### Calculated mean nearest-neighbour distance and density of crystals of three elements

Using VASP with revTPSS, we computed the mean nearest-neighbour distance and density for a set of 15 crystals of three elements, listed in the table that follows. The mean atomic mass in the table is not a calculated result but follows directly from each formula.

```
crystal                mean atomic mass (u)  mean nearest-neighbour distance (Å)  density (g/cm³)
InB3P4 (P-43m)                           34                               2.0976            3.805
Mg3SeO2 (P-3m1)                          31                               2.2954            3.953
TiSiO4 (Pmmm)                            23                               1.8435            4.150
Ga2PN (P3m1)                             46                               2.0732            4.883
Be4Te3Se (P-43m)                         62                               2.3443            4.888
Cr2FeO4 (spinel)                         32                               1.9829            5.071
LiBiS2 (P4/mmm)                          70                               2.7145            5.422
GaIn2As3 (I-4m2)                         87                               2.5644            5.443
ScBiO3 (R-3c)                            60                               2.1456            7.564
HfTiO4 (P-4m2)                           48                               1.9970            7.720
BaBiO3 (C2/m)                            79                               2.2758            7.844
CdAgSb (half-Heusler)                   114                               2.8417            8.038
PdPtS2 (I4_122)                          91                               2.3217            8.143
NaSnBi2 (P4/mmm)                        140                               3.4001            8.188
WMo2C3 (P-6m2)                           69                               2.1907           11.064
```

NaSnBi2 stands out with the largest mean nearest-neighbour distance in the table (3.4001 Å), and TiSiO4 has the smallest mean nearest-neighbour distance (1.8435 Å). As a rule, though not without exceptions, a crystal with a higher mean atomic mass in this table also has a larger mean nearest-neighbour distance. An exception to this trend shows up with HfTiO4 and Mg3SeO2. Although HfTiO4 has the higher mean atomic mass of the two (48 u against 31 u), its mean nearest-neighbour distance is smaller, at 1.9970 Å against 2.2954 Å.